### Point defects in crystals that contain zinc: density of states near the Fermi level and substitution energy

The table below lists density of states near the Fermi level and substitution energy for 13 point defects in crystals that contain zinc, calculated with r2SCAN in VASP.

```
crystal,crystal structure,defect,DOS within 0.4 eV of the Fermi level (states/eV per atom),substitution energy (eV)
BaZn2As2,I4/mmm,"P-doped, cell of 25 atoms",0.031,0.030
Ba3Zn2Au2P4,P-3m1,"Cu-doped, cell of 44 atoms",0.091,0.458
ZnCdO2,R-3m,"Au-doped, cell of 28 atoms",0.108,3.623
SrZn2Sb2,P-3m1,"Se-doped, cell of 30 atoms",0.118,-0.533
CaZn2Sb2,P-3m1,"Al-doped, cell of 30 atoms",0.123,0.605
MgZnAg6,P4/mmm,"Cd-doped, cell of 32 atoms",0.269,0.367
Zn3Ag3Sn2,Pmm2,"Bi-doped, cell of 32 atoms",0.277,0.127
BaZnPdSb2,P4/nmm,"Bi-doped, cell of 30 atoms",0.278,0.374
MgZn2,cubic Laves,"Sc-doped, cell of 24 atoms",0.290,-0.914
La2MgZn3Al4,P-4m2,"Sn-doped, cell of 30 atoms",0.307,0.090
ZnCuO2,P3m1,"Cl-doped, cell of 36 atoms",0.604,0.638
HfZn2,cubic Laves,"Mo-doped, cell of 24 atoms",0.808,0.269
Ac2ZnPb,Heusler,"Sr-doped, cell of 32 atoms",0.820,-0.129
```

The data show no consistent pattern between density of states near the Fermi level and substitution energy. Mean density of states near the Fermi level is 0.133 states/eV per atom for the 3 crystals that contain barium and 0.372 states/eV per atom for the rest. Only neutral defects are considered. The atoms involved are exchanged with the pure elements.